This table gives the band gaps of 12 crystals that contain oxygen. The values are results of calculations with revPBE in Elk. The geometries were not relaxed with the same method. They had been relaxed with PBEsol in advance. The mean atomic mass is not a result of the calculations. It follows directly from the formula.

```
crystal           structure  band gap (eV)  mean atomic mass (u)
LaIO                 P4/nmm          3.294                  93.9
La2SnPbO6               R-3          2.488                  70.0
ZrHf3O8               P-42m          4.500                  62.9
WO3               ReO3 type          0.680                  58.0
LuNbO4                P-4m2          1.381                  55.3
KCaHfNbO6             F-43m          2.583                  44.7
GeTeO4                 Cmmm          0.534                  44.0
TiGe2SnO6            P4/mmm          1.610                  40.8
TiSnO4                 Cmmm          1.792                  38.4
SrTiO3     cubic perovskite          1.916                  36.7
Na2O           antifluorite          2.150                  20.7
SiO2                  Fd-3m          5.614                  20.0
```

At the top of the range lies SiO2, with a band gap of 5.614 eV. At the bottom lies GeTeO4, with 0.534 eV. For these crystals, the mean atomic mass and the band gap appear to be unrelated. A similar mean atomic mass does not imply a similar band gap. For KCaHfNbO6 the values are 44.7 u and 2.583 eV. For GeTeO4 they are 44.0 u and 0.534 eV.